## Calculated maximum shift of a host atom and density of states near the Fermi level for point defects in crystals that contain silicon

The table below gives the maximum shift of a host atom and density of states near the Fermi level of 6 point defects in crystals that contain silicon, calculated with PBE in SIESTA 5.4.2.

```json
[
  {"crystal": "Si3C", "crystal structure": "P-4m2", "defect": "C vacancy, cell of 31 atoms", "max. shift of a host atom (Å)": 0.278, "DOS within 0.4 eV of the Fermi level (states/eV per atom)": 0.24},
  {"crystal": "Si2Sn3", "crystal structure": "R-3m", "defect": "Si vacancy (next to 4 Sn), cell of 29 atoms", "max. shift of a host atom (Å)": 1.930, "DOS within 0.4 eV of the Fermi level (states/eV per atom)": 0.24},
  {"crystal": "Si6SnC", "crystal structure": "R3m", "defect": "C vacancy, cell of 31 atoms", "max. shift of a host atom (Å)": 1.671, "DOS within 0.4 eV of the Fermi level (states/eV per atom)": 0.22},
  {"crystal": "Li2Si", "crystal structure": "R-3m", "defect": "Li interstitial, cell of 25 atoms", "max. shift of a host atom (Å)": 0.136, "DOS within 0.4 eV of the Fermi level (states/eV per atom)": 0.20},
  {"crystal": "Li15Si4", "crystal structure": "I-43d", "defect": "Si vacancy, cell of 37 atoms", "max. shift of a host atom (Å)": 0.186, "DOS within 0.4 eV of the Fermi level (states/eV per atom)": 0.19},
  {"crystal": "SiGe2Pb3", "crystal structure": "P3m1", "defect": "Ge-on-Pb antisite (next to 1 Ge and 3 Si), cell of 24 atoms", "max. shift of a host atom (Å)": 0.223, "DOS within 0.4 eV of the Fermi level (states/eV per atom)": 0.19}
]
```

Taken as a whole, the table suggests that a larger maximum shift of a host atom usually accompanies a higher density of states near the Fermi level. An exception is the Li interstitial in Li2Si compared with the Ge-on-Pb antisite in SiGe2Pb3: although the density of states near the Fermi level of the Li interstitial in Li2Si is higher (0.20 states/eV per atom against 0.19 states/eV per atom), its maximum shift of a host atom is smaller (0.136 Å against 0.223 Å).